Crystals that contain oxygen: c/a ratio and width of the top valence band

In this section we compare 13 crystals that contain oxygen. With PBEsol in the unnamed plane-wave code, we calculate their c/a ratio and width of the top valence band, which the table lists.

```
crystal  structure    c/a  top valence band width (eV)
SnTeO3         R3c  2.109                          0.5
TeO2      P4_12_12  1.544                          0.6
PbZrO3         R3c  2.469                          0.7
WO3         P6/mmm  0.514                          1.1
MgO           P3m1  4.750                          0.4
Al2O3     corundum  2.726                          0.6
TiO2       anatase  2.535                          0.8
LaGaO3        R-3c  2.404                          0.7
HgO         P3_121  2.419                          0.6
BiOF        P4/nmm  1.649                          1.0
LiCoO2      P6_3mc  3.349                          0.3
PbTiO3        P4mm  1.104                          1.5
SnO2      P4_2/nmc  1.519                          1.3
```

Of all the crystals here, MgO shows the largest c/a ratio, at 4.750, while WO3 shows the smallest c/a ratio, at 0.514. Crystals with a larger c/a ratio tend to have a smaller width of the top valence band. Compared with SnTeO3, TiO2 goes against the trend. It has a larger c/a ratio, 2.535 instead of 2.109, and still its width of the top valence band of 0.8 eV is larger than the 0.5 eV of SnTeO3.